# Effective hole mass and band gap in a set of crystals that contain silicon

Below are 8 crystals that contain silicon. Their effective hole mass and band gap come from GLLB-SC calculations carried out in GPAW. The geometries come from an earlier relaxation with PBEsol. The mean atomic mass was obtained from the chemical formula rather than from the calculations.

```
crystal    structure  hole mass (mₑ)  band gap (eV)  mean atomic mass (u)
HfSi2GeO8       Imm2            1.89           5.10                  36.3
Si3N4         P6_3/m            1.17           7.15                  20.0
Si7SnC8           Pm            0.73           2.73                  25.7
SiPbS4           I-4            0.72           1.86                  60.6
Si5PbC6         P3m1            0.70           0.72                  35.0
ZrSi2C3       P6_3mc            0.43           1.50                  30.6
Si3GeSn2        Imm2            0.13           0.42                  65.7
Si3GeSn2       I-4m2            0.12           0.57                  65.7
```

Comparing any two crystals, the one with the larger effective hole mass usually has the larger band gap too. The tendency does not hold for HfSi2GeO8 and Si3N4. Although HfSi2GeO8 has the larger effective hole mass, 1.89 mₑ compared with 1.17 mₑ, its band gap of 5.10 eV is smaller than the 7.15 eV of Si3N4. The effective hole mass ranges from 0.12 mₑ for Si3GeSn2 (I-4m2) to 1.89 mₑ for HfSi2GeO8.